Results for crystals that contain indium: formation energy, mean nearest-neighbour distance and effective hole mass

The table lists formation energy, mean nearest-neighbour distance and effective hole mass for 17 crystals that contain indium, calculated with r2SCAN in VASP. The column of mean atomic mass needs no calculation, since the formula fixes it.

```
crystal        structure  mean atomic mass (u)  formation energy (eV/atom)  mean nearest-neighbour distance (Å)  hole mass (mₑ)
In2BN3            P6_3mc                    47                      0.0950                                 1.86             0.2
In2CdSnP4          I-42m                    73                     -0.2698                                 2.54             0.2
In3AsP2             Imm2                    80                     -0.3749                                 2.57             0.1
AlGa2InSbAs3          Cm                    78                     -0.3895                                 2.50             0.1
Al8In2Sb5P5           Cm                    60                     -0.3901                                 2.47             0.3
Ga2In4AsP5            Cm                    69                     -0.4055                                 2.44             0.2
AlInAs2              R3m                    73                     -0.4865                                 2.50             0.2
GaInS3               R3c                    56                     -0.6729                                 2.41             0.7
AlInSe3              R-3                    76                     -0.7810                                 2.57             0.6
In4Br3Cl              Cm                    92                     -0.8797                                 2.95             0.4
Sc3Al3In5BN12       P31m                    40                     -0.8865                                 1.93             0.8
NaInSe2            I-42d                    74                     -1.0034                                 2.67             0.6
LiInSe2            I-42d                    70                     -1.0503                                 2.57             0.5
Sc3Al2InN6           P-1                    32                     -1.4679                                 2.10             0.5
Y4InN5              R-3m                    54                     -1.6170                                 2.42             0.5
Cs2InAgCl2F4      I4/mmm                    64                     -2.2715                                 2.45             1.2
AlInO3              R-3c                    38                     -2.5286                                 1.94             4.5
```

The largest mean nearest-neighbour distance belongs to In4Br3Cl (2.95 Å), the smallest to In2BN3 (1.86 Å). Broadly, a crystal with a larger mean nearest-neighbour distance also has a higher mean atomic mass.

This does not hold for LiInSe2 and AlGa2InSbAs3. Although LiInSe2 has the larger mean nearest-neighbour distance (2.57 Å against 2.50 Å), its mean atomic mass of 70 u is lower than the 78 u of AlGa2InSbAs3. Likewise, Sc3Al2InN6 has a larger mean nearest-neighbour distance than In2BN3 (2.10 Å versus 1.86 Å) but a lower mean atomic mass (32 u versus 47 u).